**Crystals of space group I4mm and their calculated density of states near the Fermi level and maximum atomic spin moment**

Listed below are the calculated density of states near the Fermi level and maximum atomic spin moment of 6 crystals of space group I4mm. The calculations were done with SCAN in VASP. We did not relax the structures again. They had already been relaxed with PBEsol. The column with the mean atomic mass contains no calculated values. These follow from the formula of each crystal.

```
crystal   mean atomic mass (u)  DOS within 0.2 eV of the Fermi level (states/eV per atom)  max. spin moment of an atom (μB)
Hf2VCN2                  74.66                                                        0.5                             0.003
TiNbCu3                  66.28                                                        0.4                             0.264
CoNiRu                   72.90                                                        1.0                             1.846
CoNiCu                   60.39                                                        0.7                             1.926
Ti2CrC2N                 30.96                                                        0.3                             2.169
FeCoNi                   57.82                                                        0.8                             2.781
```

In most cases, a higher mean atomic mass goes together with a smaller maximum atomic spin moment. CoNiRu is an exception to this trend: its mean atomic mass is higher than that of TiNbCu3 (72.90 u against 66.28 u), yet its maximum atomic spin moment is larger (1.846 μB against 0.264 μB). For the 3 crystals that contain nickel, the mean maximum atomic spin moment comes to 2.184 μB. The other crystals give a mean of 0.812 μB.